For 8 crystals that contain germanium, the isotopically pure lattice thermal conductivity at 300 K and volume per atom were calculated with PBEsol using the unnamed plane-wave code, and the results are given below.

```
crystal,"lattice thermal conductivity at 300 K, single isotopes (W/(m K))",volume per atom (Å³)
Ge5Sn3 (R3m),6,27.3
ZnCu2GeTe4 (I-4),11,26.6
Zr2SiGeO8 (I-4),11,10.1
Ge5Sn (Imm2),24,24.7
SiGeSn (C2/m),24,25.3
SiGeSn2O8 (Cmmm),26,10.3
SiGe3 (P-3m1),41,22.0
Si3GeO8 (Cmmm),46,8.2
```

The isotopically pure lattice thermal conductivity at 300 K is highest for Si3GeO8 (46 W/(m K)) and lowest for Ge5Sn3 (6 W/(m K)). A higher isotopically pure lattice thermal conductivity at 300 K is, as a rule, accompanied by a smaller volume per atom. Ge5Sn departs from this pattern relative to Zr2SiGeO8. Its isotopically pure lattice thermal conductivity at 300 K is higher, 24 W/(m K) against 11 W/(m K), while its volume per atom is larger, 24.7 Å³ against 10.1 Å³. The mean isotopically pure lattice thermal conductivity at 300 K is 30 W/(m K) for the 5 crystals that contain silicon and 14 W/(m K) for the others.